### Calculated values of band gaps for crystals that contain selenium

Calculations with PBE0, performed in VASP, yield the band gaps of the 12 crystals that contain selenium listed below. Mean atomic masses are included for reference. They are fixed by the formula and are not calculated quantities.

| crystal | structure | band gap (eV) | mean atomic mass (u) |
|---|---|---|---|
| MoSe | rock salt | 0.0 | 87.46 |
| SnSe | zinc blende | 0.9 | 98.84 |
| CdSe | NiAs type | 1.4 | 95.69 |
| PtSe2 | CdI2 type | 1.6 | 117.67 |
| PbSe | zinc blende | 1.7 | 143.09 |
| SnSe2 | CdI2 type | 2.1 | 92.22 |
| CdSe | zinc blende | 2.1 | 95.69 |
| MgHgSe2 | P-4m2 | 2.1 | 95.71 |
| CaSe | CsCl type | 2.2 | 59.52 |
| GaSe | P6_3/mmc | 2.4 | 74.35 |
| K2Se | antifluorite | 3.7 | 52.39 |
| CaSe | rock salt | 3.7 | 59.52 |

A higher mean atomic mass goes, as a rule, with a smaller band gap. An exception is PbSe compared with MoSe. Although PbSe has the higher mean atomic mass, 143.09 u against 87.46 u, its band gap of 1.7 eV is larger than the 0.0 eV of MoSe.